For 9 crystals that contain niobium I have computed the shear modulus, elastic constant C44 and minimum optical phonon frequency with rev-vdW-DF2, using CP2K. The results are collected in the table below.

| crystal | structure | shear modulus (GPa) | C44 (GPa) | min. optical phonon at Γ (cm⁻¹) |
|---|---|---|---|---|
| NbMoSe3S | P3m1 | 27.47 | 9.7 | 22.98 |
| Ta3Nb | Fm-3m | 60.11 | 60.4 | 122.45 |
| ScNbN2Cl2 | P-6m2 | 27.20 | 14.1 | 60.02 |
| TiNbCN | P4/mmm | 195.18 | 164.9 | 236.19 |
| TaNbW2 | F-43m | 78.44 | 65.7 | 161.38 |
| NbAs | I4_1md | 87.48 | 84.2 | 144.37 |
| HfNbCN | P4/mmm | 185.41 | 145.7 | 174.74 |
| NbS2 | CdI2 type | 35.44 | 18.8 | 219.13 |
| TaNbS4 | P-6m2 | 37.46 | 19.2 | 27.68 |

A higher shear modulus goes, in most cases, with a higher elastic constant C44. Consider NbMoSe3S and ScNbN2Cl2. The shear modulus is 27.47 GPa for NbMoSe3S and 27.20 GPa for ScNbN2Cl2, so NbMoSe3S has the higher shear modulus. Its elastic constant C44, however, is lower: 9.7 GPa, as against 14.1 GPa. The shear modulus ranges from 27.20 GPa for ScNbN2Cl2 to 195.18 GPa for TiNbCN.